This memo covers 7 crystals that contain sulfur. Their formation energy, density, band gap and effective electron mass come from r2SCAN calculations run in VASP 6.6.1 and are given in the table that follows.

```
crystal           formation energy (eV/atom)  density (g/cm³)  band gap (eV)  electron mass (mₑ)
Li2GeS3 (Cmc2_1)                     -1.0530              2.5            2.8                 0.7
GeSnS4 (I-4)                         -0.4223              3.3            2.6                 0.4
NaAgGeS3 (P2_1)                      -0.6411              3.5            1.9                 0.3
Rb4Ni3Pd3S8 (C2)                     -0.8814              4.3            1.1                 1.0
RbCuS2 (Cmcm)                        -0.6889              2.8            1.1                 0.7
Pb3TeSeS (P3m1)                      -0.6071              7.9            0.8                 0.2
Cd5Te4S (R3m)                        -0.5787              5.5            0.7                 0.1
```

The effective electron mass spans a range from 0.1 mₑ for Cd5Te4S up to 1.0 mₑ for Rb4Ni3Pd3S8. In most rows, a larger effective electron mass is paired with a lower formation energy. Treat this as a tendency, not a rule. A counterexample: GeSnS4 (effective electron mass 0.4 mₑ, formation energy -0.4223 eV/atom) and Pb3TeSeS (effective electron mass 0.2 mₑ, formation energy -0.6071 eV/atom). The effective electron mass of GeSnS4 is larger, yet its formation energy is higher.